# Calculated formation energy, volume per atom and maximum atomic spin moment for crystals that contain chromium

The table below lists the formation energy, volume per atom and maximum atomic spin moment of 11 crystals that contain chromium, which I calculated with PBE+D3(BJ) in GPAW. I did not calculate the mean atomic mass. It is fixed by the formula of each crystal.

```
crystal,structure,formation energy (eV/atom),volume per atom (Å³),mean atomic mass (u),max. spin moment of an atom (μB)
CrBr2,rutile,-0.850,25.24,70.60,3.462
CrBr2,CdI2 type,-0.831,24.67,70.60,3.449
CrI2,Cmc2_1,-0.612,31.36,101.93,3.441
CrBr2,C2/m,-0.857,26.03,70.60,3.434
CrWGe2Te6,R3,0.009,26.23,114.67,2.828
CrSiTe3,R-3,-0.192,26.02,92.58,2.815
Cr2SiGeTe6,R3,-0.182,26.27,97.03,2.815
CrGeTe3,R-3,-0.176,26.50,101.49,2.804
CrMoGe2Te6,R3,-0.078,26.25,105.88,2.804
VCrS4,P-6m2,-0.898,15.94,38.53,0.558
Cr4Te3Se,P4mm,-0.019,20.23,83.72,0.383
```

The volume per atom ranges from 15.94 Å³ for VCrS4 to 31.36 Å³ for CrI2. On the whole, the volume per atom is larger where the mean atomic mass is higher. An exception is CrWGe2Te6: its mean atomic mass is higher than that of CrGeTe3 (114.67 u against 101.49 u), yet its volume per atom is smaller (26.23 Å³ against 26.50 Å³). I see the same break in the pattern for Cr4Te3Se compared with CrBr2 (rutile). Cr4Te3Se has a higher mean atomic mass, 83.72 u to 70.60 u, while its volume per atom (20.23 Å³) is smaller than that of CrBr2 (rutile) (25.24 Å³). These are calculated results only. They do not show whether all the crystals can be made, and some have never existed except on paper.